We calculated the minimum direct gaps of 10 crystals of two elements with PBE, using Quantum ESPRESSO, and collected the results in the table below. Relaxation of the structures was done separately, with PBEsol. Unlike the other columns, the mean atomic mass needs no calculation. The formula gives it.

\begin{tabular}{lrr}
\hline
crystal & minimum direct gap (eV) & mean atomic mass (u) \\
\hline
AlF3 (R-3c) & 7.787 & 21 \\
Li2O (Pn-3m) & 3.249 & 10 \\
CdSe2 (Pa-3) & 0.810 & 90 \\
Si7Sn (I-42m) & 0.615 & 39 \\
SiO2 (Ima2) & 5.937 & 20 \\
TeSe5 (P1) & 0.296 & 87 \\
CaO (rock salt) & 4.025 & 28 \\
FeS2 (Pa-3) & 0.371 & 40 \\
ZnO (P4\_2/mnm) & 0.900 & 41 \\
GeO2 (Pa-3) & 1.174 & 35 \\
\hline
\end{tabular}

- The mean atomic mass mostly goes down as the minimum direct gap goes up.
- The tendency does not hold for AlF3 and Li2O. With 7.787 eV, AlF3 has a larger minimum direct gap than Li2O (3.249 eV), while its mean atomic mass, 21 u, is higher than that of Li2O (10 u).
- CdSe2 and FeS2 are another exception. CdSe2 has the larger minimum direct gap (0.810 eV against 0.371 eV), yet its mean atomic mass is higher than that of FeS2: 90 u against 40 u.
- AlF3 has the largest minimum direct gap in the table, at 7.787 eV. TeSe5 has the smallest minimum direct gap, at 0.296 eV.